The values of band gap, effective electron mass and effective hole mass in this table are calculated, not measured. They come from AK13 runs in VASP 6.6.1 for 6 crystals with the half-Heusler structure. Structures were relaxed beforehand with r2SCAN.

```
crystal  band gap (eV)  electron mass (mₑ)  hole mass (mₑ)
HfIrSb            1.28                0.19             0.3
ZrIrSb            1.50                0.43             0.4
TiIrSb            1.04                0.69             0.6
NbRuP             0.42                0.30             0.6
NbRuAs            0.51                0.31             0.7
NbRuBi            0.59                0.32             0.7
```

The largest band gap here is 1.50 eV, for ZrIrSb. The smallest is 0.42 eV, for NbRuP. In this table, the band gap tends to be smaller where the effective hole mass is larger. Compare NbRuBi with NbRuP. The effective hole mass of NbRuBi is larger, at 0.7 mₑ versus 0.6 mₑ. Its band gap, at 0.59 eV versus 0.42 eV, is larger all the same. Split the table into the 3 crystals that contain niobium and the rest. The mean band gap is 0.51 eV for the first group and 1.27 eV for the second.